Calculated formation energy and mean nearest-neighbour distance of crystals of three elements

Every value in the table below is a calculated one: CP2K 2026.2 was used with optB88-vdW to obtain the formation energy and mean nearest-neighbour distance of 8 crystals of three elements.

| crystal | formation energy (eV/atom) | mean nearest-neighbour distance (Å) |
|---|---|---|
| MoSnTe4 (P2/m) | -0.0504 | 2.809 |
| SrGeN2 (P4/nmm) | -0.5481 | 2.069 |
| GePb6C5 (P3m1) | 1.3395 | 2.364 |
| LiCuCl2 (P4/mmm) | -1.2674 | 2.565 |
| Nb2PdS6 (C2/m) | -1.0239 | 2.433 |
| InHgPt (P3m1) | -0.1736 | 2.806 |
| GePb2C (P-4m2) | 0.9979 | 2.509 |
| PdGeS3 (C2/m) | -0.4993 | 2.288 |

The mean nearest-neighbour distance is largest for MoSnTe4 (2.809 Å) and smallest for SrGeN2 (2.069 Å). If you compare the mean nearest-neighbour distance with the formation energy crystal by crystal, no clear trend appears.